# Calculated volume per atom and density of elemental crystals

The table below lists the volume per atom and density of 13 elemental crystals, all calculated with revPBE in the unnamed plane-wave code.

```
crystal  structure  volume per atom (Å³)  density (g/cm³)
Nb            Fddd                  18.7             8.25
Rb             hcp                  99.5             1.43
Re        P6_3/mmc                  15.1            20.53
Nb             bcc                  18.4             8.41
Zr         diamond                  32.0             4.74
Se          P6/mmm                  21.9             6.00
Ir           Pm-3n                  15.3            20.92
Lu          P6/mmm                  30.1             9.65
Se         diamond                  32.7             4.02
W         P6_3/mmc                  16.7            18.33
Cs             P-1                 122.5             1.80
Ga            Cmce                  20.9             5.53
Ge            Cmcm                  19.6             6.14
```

The density ranges from 1.43 g/cm³ for Rb up to 20.92 g/cm³ for Ir. There is a general tendency for the density to be lower in crystals whose volume per atom is larger.

The tendency does not hold for every pair. Lu has the larger volume per atom (30.1 Å³ against 19.6 Å³ for Ge), yet its density of 9.65 g/cm³ is higher than that of Ge, at 6.14 g/cm³. Because density is mean atomic mass divided by volume per atom, the larger volume per atom of Lu is more than offset by its heavier atoms, which average 174.97 u against 72.63 u for Ge, making Lu the denser of the two.